### Band gap and volume per atom for crystals that contain sulfur

The table below lists the band gap and volume per atom of 8 crystals that contain sulfur, calculated with PBEsol+D3(BJ) in GPAW 26.7.0.

```
crystal           band gap (eV)  volume per atom (Å³)
Sr4Te3S (Pm-3m)            1.59                32.511
MgHgS2 (P-4m2)             1.19                23.275
Ga2SeS (P6_3mc)            1.02                21.905
Ga8Se5S3 (P3m1)            0.94                22.174
Zn4TeSe2S (P3m1)           0.44                22.099
Cu2SnS3 (Cc)               0.00                19.012
Cu2ZnSnS4 (Ama2)           0.00                18.958
SeS (P4/mmm)               0.00                18.485
```

For volume per atom, the extremes are Sr4Te3S with 32.511 Å³ and SeS with 18.485 Å³. There is a tendency for the band gap to be larger where the volume per atom is larger. One case against the tendency: Ga8Se5S3, with a larger volume per atom than Ga2SeS (22.174 Å³ against 21.905 Å³), has a band gap of 0.94 eV, which is smaller than the 1.02 eV of Ga2SeS.